Results for crystals that contain platinum: volume per atom, Drude plasma energy and Fermi velocity

The table below gives the volume per atom, Drude plasma energy and Fermi velocity of 13 crystals that contain platinum. All values were calculated with r2SCAN in the unnamed plane-wave code.

```json
[
  {"crystal": "PtRhRu2", "structure": "P4mm", "volume per atom (Å³)": 13.99, "Drude plasma energy (eV)": 8.24, "mean Fermi velocity (×10⁵ m/s)": 5.0},
  {"crystal": "PdPt2", "structure": "I4/mmm", "volume per atom (Å³)": 15.13, "Drude plasma energy (eV)": 7.66, "mean Fermi velocity (×10⁵ m/s)": 3.4},
  {"crystal": "PtRh", "structure": "P4/nmm", "volume per atom (Å³)": 14.52, "Drude plasma energy (eV)": 7.46, "mean Fermi velocity (×10⁵ m/s)": 3.6},
  {"crystal": "Pt2Si", "structure": "I4/mmm", "volume per atom (Å³)": 15.45, "Drude plasma energy (eV)": 7.36, "mean Fermi velocity (×10⁵ m/s)": 11.2},
  {"crystal": "Pt3Ir", "structure": "P-6m2", "volume per atom (Å³)": 15.11, "Drude plasma energy (eV)": 6.77, "mean Fermi velocity (×10⁵ m/s)": 3.2},
  {"crystal": "Pt2RhIr", "structure": "P3m1", "volume per atom (Å³)": 14.68, "Drude plasma energy (eV)": 6.77, "mean Fermi velocity (×10⁵ m/s)": 3.5},
  {"crystal": "Cu3Pt", "structure": "Fm-3m", "volume per atom (Å³)": 12.57, "Drude plasma energy (eV)": 6.63, "mean Fermi velocity (×10⁵ m/s)": 8.0},
  {"crystal": "Al2Pt", "structure": "CdI2 type", "volume per atom (Å³)": 15.32, "Drude plasma energy (eV)": 6.62, "mean Fermi velocity (×10⁵ m/s)": 7.6},
  {"crystal": "Al2PtIr", "structure": "Heusler", "volume per atom (Å³)": 13.96, "Drude plasma energy (eV)": 6.53, "mean Fermi velocity (×10⁵ m/s)": 5.3},
  {"crystal": "NbCu2Pt", "structure": "P4/mmm", "volume per atom (Å³)": 14.41, "Drude plasma energy (eV)": 5.77, "mean Fermi velocity (×10⁵ m/s)": 3.4},
  {"crystal": "Pt3W", "structure": "I4/mmm", "volume per atom (Å³)": 15.19, "Drude plasma energy (eV)": 5.17, "mean Fermi velocity (×10⁵ m/s)": 4.5},
  {"crystal": "TiAgPtRu", "structure": "F-43m", "volume per atom (Å³)": 15.29, "Drude plasma energy (eV)": 4.45, "mean Fermi velocity (×10⁵ m/s)": 3.1},
  {"crystal": "TaAgPtRu", "structure": "F-43m", "volume per atom (Å³)": 15.72, "Drude plasma energy (eV)": 2.86, "mean Fermi velocity (×10⁵ m/s)": 4.9}
]
```

Sorting the crystals by Drude plasma energy does not bring the Fermi velocity into any recognisable order. PtRh and Pt2Si have nearly the same Drude plasma energy (7.46 eV and 7.36 eV) but clearly different Fermi velocity (3.6 ×10⁵ m/s and 11.2 ×10⁵ m/s).